For 6 sheets that contain indium, the electron affinity and ionisation energy were calculated with PW91, using GPAW. The results are collected in the following table. The crystal structures had been relaxed beforehand with PBEsol.

```
crystal,electron affinity (eV),ionisation energy (eV)
InI,2.597,4.68
InBr,2.567,4.93
InCl,2.405,5.18
GaIn2Se2S,4.437,6.06
GaIn2S3,4.250,6.40
InS,4.531,6.46
```

Where the ionisation energy was higher, the electron affinity was mostly larger too. An exception was found in InCl and InI. Although the ionisation energy was higher for InCl (5.18 eV) than for InI (4.68 eV), the electron affinity of InCl was smaller: 2.405 eV against 2.597 eV. The 3 crystals that contain sulfur had a mean ionisation energy of 6.31 eV, the others one of 4.93 eV.